### Calculated longitudinal speed of sound and Debye temperature for crystals that contain tin

The following longitudinal speed of sound and Debye temperature of 8 crystals that contain tin were calculated with the unnamed code at the PBE level.

```
crystal      structure  longitudinal speed of sound (km/s)  elastic Debye temperature (K)
Si4GeSn3         P-43m                                5.12                            339
PtSnSe2S2         Imm2                                3.42                            227
Si3Ge4Sn         P-43m                                5.42                            376
GeSn5N8             Pm                                4.78                            328
Zr4Ni3PdSn4      P-43m                                5.21                            360
Ge5Sn3           P-43m                                4.11                            261
Si5Sn             P3m1                                6.62                            455
Ti3SnO8           C222                                7.35                            482
```

Debye temperatures and longitudinal speeds of sound put the crystals in one and the same order. Ti3SnO8 has the highest Debye temperature in the table (482 K), and PtSnSe2S2 has the lowest Debye temperature (227 K).